## Point defects in crystals that contain hafnium: calculated maximum atomic spin moment and gap between filled and empty levels

The following table summarizes the maximum atomic spin moment and gap between filled and empty levels of 7 point defects in crystals that contain hafnium, as calculated with VASP at the PBE+D3(BJ) level.

```
crystal     crystal structure                                                              defect  max. spin moment of an atom (μB)  gap between filled and empty levels (eV)
HfSnSe4                 P-3m1                                           V-doped, cell of 24 atoms                               1.0                                      0.00
HfTiCl8                    P2                          Cl vacancy (site 4 of 4), cell of 29 atoms                               0.6                                      0.03
HfS3                   P2_1/m  V-doped, +1.5% biaxial strain in the (001) plane, cell of 32 atoms                               1.0                                      0.69
ZrHf2Se3S3               P3m1                                                            12.5% Nb                               0.5                                      0.00
ZrHf2SeS5                P3m1                                                             12.5% V                               1.1                                      0.00
HfNCl                    R-3m                                    F interstitial, cell of 25 atoms                               0.3                                      0.00
ZrHfCl8                    P2                                           S-doped, cell of 30 atoms                               0.5                                      0.81
```

The smallest maximum atomic spin moment is obtained for the F interstitial in HfNCl, with 0.3 μB, and the largest for ZrHf2SeS5 with 12.5% V, with 1.1 μB. The gap between filled and empty levels does not vary in any systematic way with the maximum atomic spin moment for these crystals. When the crystals are grouped, the 3 that contain chlorine show a mean maximum atomic spin moment of 0.5 μB, while the remainder show 0.9 μB.